### Computed surface energy and mean nearest-neighbour distance for films with (110) faces

We collect here the surface energy and mean nearest-neighbour distance of 12 films with (110) faces. SevenNet-l3i5 calculations in SevenNet provide every value.

```
crystal        crystal structure    film  surface energy (J/m²)  mean nearest-neighbour distance (Å)
ZrN(110)               rock salt   4.8 Å                   2.45                               2.2214
Fe2CoCu(110)                Pmmm   4.2 Å                   1.67                               2.3519
TiCoAuMo(110)               P4mm   9.0 Å                   1.64                               2.5611
TiMoSi4(110)                F222   4.0 Å                   1.50                               2.5571
VPtSi(110)          half-Heusler   8.2 Å                   1.40                               2.4567
Ti(110)                      fcc   4.3 Å                   1.32                               2.6116
Zr5CN4(110)               I4/mmm   4.6 Å                   1.28                               2.1732
AuPt(110)                 P4/mmm   9.9 Å                   1.25                               2.7967
ScAl(110)              CsCl type  11.8 Å                   1.07                               2.9026
InAs(110)            zinc blende   6.5 Å                   0.44                               2.6751
InSb(110)            zinc blende   7.0 Å                   0.31                               2.8624
KAg3Se2(110)                C2/m   8.5 Å                   0.14                               2.6400
```

The mean nearest-neighbour distance ranges from 2.1732 Å for Zr5CN4(110) to 2.9026 Å for ScAl(110). The table shows a tendency for the surface energy to decrease as the mean nearest-neighbour distance increases. TiCoAuMo(110) and Zr5CN4(110) run against this trend: TiCoAuMo(110) has the larger mean nearest-neighbour distance (2.5611 Å against 2.1732 Å), yet its surface energy is higher, 1.64 J/m² against 1.28 J/m². We also find the reverse behaviour for ScAl(110) and KAg3Se2(110): the mean nearest-neighbour distance of ScAl(110) (2.9026 Å) is larger than that of KAg3Se2(110) (2.6400 Å), but the surface energy of ScAl(110) (1.07 J/m²) is higher than that of KAg3Se2(110) (0.14 J/m²). The mean nearest-neighbour distance hardly separates Ti(110) from KAg3Se2(110), at 2.6116 Å and 2.6400 Å, while the surface energy does, at 1.32 J/m² and 0.14 J/m².